Calculated electron affinity and minimum direct gap for films with (110) faces

Listed below are the electron affinity and minimum direct gap of 8 films with (110) faces. All values were calculated with LAK using VASP. Prior to these calculations, the structures had been relaxed with PBEsol.

| crystal | crystal structure | film | electron affinity (eV) | minimum direct gap (eV) |
|---|---|---|---|---|
| BeTe(110) | zinc blende | 9.9 Å | 3.300 | 2.8 |
| MgO(110) | rock salt | 4.5 Å | 2.944 | 1.8 |
| PbSnS2(110) | P4/mmm | 11.8 Å | 2.866 | 1.5 |
| Pb3SeS2(110) | I4/mmm | 9.0 Å | 3.200 | 1.3 |
| GaSb(110) | zinc blende | 10.8 Å | 3.857 | 1.2 |
| InAs(110) | zinc blende | 17.2 Å | 4.140 | 1.0 |
| SnS(110) | rock salt | 12.2 Å | 3.496 | 1.0 |
| TiSiO4(110) | Imm2 | 9.7 Å | 5.421 | 1.0 |

Crystals with a larger electron affinity tend to have a smaller minimum direct gap. This does not hold for BeTe(110) and PbSnS2(110). The electron affinity of BeTe(110) is larger, 3.300 eV against 2.866 eV, while its minimum direct gap is larger, 2.8 eV against 1.5 eV.